Band gap and formation energy for a set of crystals of space group P4/nmm that contain oxygen

The table below lists the band gap and formation energy of 10 crystals of space group P4/nmm that contain oxygen, as calculated with PBEsol in SIESTA 5.4.2. Unlike the other quantities, the mean atomic mass is not calculated but derived from the chemical formula.

| crystal | band gap (eV) | formation energy (eV/atom) | mean atomic mass (u) |
|---|---|---|---|
| LaCrAsO | 0.00 | -1.79 | 70.5 |
| LaFeAsO | 0.00 | -1.82 | 71.4 |
| LaCoAsO | 0.00 | -1.88 | 72.2 |
| KSrHfBiO6 | 0.00 | -2.37 | 61.0 |
| BaTiSnPbO6 | 2.76 | -2.42 | 60.7 |
| TaPO5 | 3.54 | -2.59 | 41.7 |
| La4BiSbO4 | 0.00 | -2.84 | 95.0 |
| SrCaO2 | 3.28 | -3.04 | 39.9 |
| YClO | 4.92 | -3.34 | 46.8 |
| BaSrZrHfO6 | 3.26 | -3.61 | 59.1 |

- The 4 crystals that contain lanthanum have a mean band gap of 0.00 eV, compared with 2.96 eV for the remainder.
- The band gap and the mean atomic mass move in opposite directions in most cases, though not in every pair of crystals.
- One departure concerns YClO and SrCaO2. With a band gap of 4.92 eV, YClO exceeds SrCaO2 (3.28 eV), while its mean atomic mass, at 46.8 u, is higher than that of SrCaO2, at 39.9 u.